The table below lists the band gap and mean nearest-neighbour distance of 13 crystals that contain scandium, calculated at the r2SCAN+SOC level with the unnamed code.

| crystal | band gap (eV) | mean nearest-neighbour distance (Å) |
|---|---|---|
| Sc3AgAs2Se2 (P-4m2) | 1.3 | 2.6085 |
| ScSe (rock salt) | 0.0 | 2.7306 |
| ScAs (rock salt) | 0.0 | 2.7372 |
| ScB3N4 (P-43m) | 3.3 | 1.6929 |
| ScP (rock salt) | 0.0 | 2.6592 |
| ScGa2BN4 (P3m1) | 2.5 | 1.8171 |
| ScN (rock salt) | 0.3 | 2.2490 |
| Sc3In2N5 (Immm) | 1.4 | 2.2530 |
| ScBN2 (R3m) | 2.9 | 1.7010 |
| ScBi (rock salt) | 0.0 | 3.0002 |
| ScAl2BN4 (P3m1) | 2.8 | 1.7892 |
| ScSb (rock salt) | 0.0 | 2.9407 |
| ScNbO4 (P2/c) | 4.0 | 1.9424 |

A mean band gap of 2.9 eV is found for the 4 crystals that contain boron, against 0.8 eV for the remaining crystals. Across the table, the band gap generally runs opposite to the mean nearest-neighbour distance: where the mean nearest-neighbour distance is larger, the band gap is usually smaller. Not all pairs follow the trend. For ScNbO4, the mean nearest-neighbour distance is larger than for ScBN2 (1.9424 Å against 1.7010 Å), while the band gap of ScNbO4 (4.0 eV) is larger than that of ScBN2 (2.9 eV). These calculations do not establish that all of the crystals can be made. Some of them exist only on paper.